MACE 0.3.16 was used to calculate distance to the site's neighbours and substitution energy at the MACE-MPA-0 level for 12 tantalum-doped crystals that contain carbon, and the table reports the values obtained.

| crystal | crystal structure | defect | mean distance to neighbours (Å) | substitution energy (eV) |
|---|---|---|---|---|
| Zr3CN2 | P-3m1 | Ta-doped, cell of 24 atoms | 2.2258 | 1.6 |
| Hf2CO | R-3m | Ta-doped, cell of 28 atoms | 2.2821 | 1.4 |
| ZrHf3C4 | R-3m | Ta-doped, cell of 32 atoms | 2.2851 | 0.5 |
| Zr4MoC5 | R-3m | Ta-doped, cell of 30 atoms | 2.2665 | 0.4 |
| Ti8C5 | R-3m | Ta-doped, cell of 26 atoms | 2.1377 | 0.3 |
| TiSiC2 | P3m1 | Ta-doped, cell of 36 atoms | 2.0471 | 0.2 |
| TiNbC | P3m1 | Ta-doped, cell of 27 atoms | 2.1722 | −0.1 |
| Nb2C | CdI2 type | Ta-doped, cell of 27 atoms | 2.1770 | −0.2 |
| ZrNbC2 | R-3m | Ta-doped, cell of 28 atoms | 2.2499 | −0.3 |
| Ca3VAs2C | P-6m2 | Ta-doped, cell of 28 atoms | 2.1644 | −0.7 |
| Hf2Si3C5 | R3m | Ta-doped, cell of 30 atoms | 2.0380 | −0.7 |
| ZrSiC2 | P3m1 | Ta-doped, cell of 32 atoms | 2.0332 | −1.1 |

The highest substitution energy in the table belongs to Ta-doped Zr3CN2 (1.6 eV), the lowest to Ta-doped ZrSiC2 (−1.1 eV). Crystals with a larger distance to the site's neighbours mostly have a higher substitution energy as well. The tendency does not hold for Ta-doped ZrNbC2 compared with Ta-doped Ti8C5. Although the distance to the site's neighbours of Ta-doped ZrNbC2 is larger (2.2499 Å against 2.1377 Å), its substitution energy, −0.3 eV, is lower than the 0.3 eV of Ta-doped Ti8C5.